# Selected crystals that contain sulfur and their calculated elastic constant C12 and density

The following table presents the elastic constant C12 and density of 14 crystals that contain sulfur, as calculated with PBEsol using Quantum ESPRESSO.

<table>
<tr><th>crystal</th><th>C12 (GPa)</th><th>density (g/cm³)</th></tr>
<tr><td>RbAgS (P4/nmm)</td><td>15.2</td><td>5.1</td></tr>
<tr><td>RbScS2 (R-3m)</td><td>27.6</td><td>3.4</td></tr>
<tr><td>Hg4Se3S (P-4m2)</td><td>33.7</td><td>7.9</td></tr>
<tr><td>Cd3Te2S (P3m1)</td><td>34.6</td><td>5.6</td></tr>
<tr><td>InAuS2 (R-3m)</td><td>36.3</td><td>6.7</td></tr>
<tr><td>Zn2CdS3 (P3m1)</td><td>50.0</td><td>4.5</td></tr>
<tr><td>Cd6SeS5 (P3m1)</td><td>51.2</td><td>5.0</td></tr>
<tr><td>Hg4SeS3 (P-43m)</td><td>51.6</td><td>7.7</td></tr>
<tr><td>HgS (zinc blende)</td><td>55.2</td><td>7.6</td></tr>
<tr><td>LaSc2S4I (P4/mmm)</td><td>56.1</td><td>3.4</td></tr>
<tr><td>ScAgS2 (R-3m)</td><td>60.7</td><td>4.9</td></tr>
<tr><td>WTeS (F-43m)</td><td>64.3</td><td>8.7</td></tr>
<tr><td>MgAl2S4 (spinel)</td><td>72.9</td><td>2.6</td></tr>
<tr><td>Y2Se2S (P-6m2)</td><td>78.3</td><td>4.2</td></tr>
</table>

The elastic constant C12 ranges from 15.2 GPa for RbAgS to 78.3 GPa for Y2Se2S. The values given here reveal no systematic dependence of the density on the elastic constant C12. Cd6SeS5 and Hg4SeS3 have nearly the same elastic constant C12, 51.2 GPa and 51.6 GPa, yet their densities differ clearly, at 5.0 g/cm³ and 7.7 g/cm³.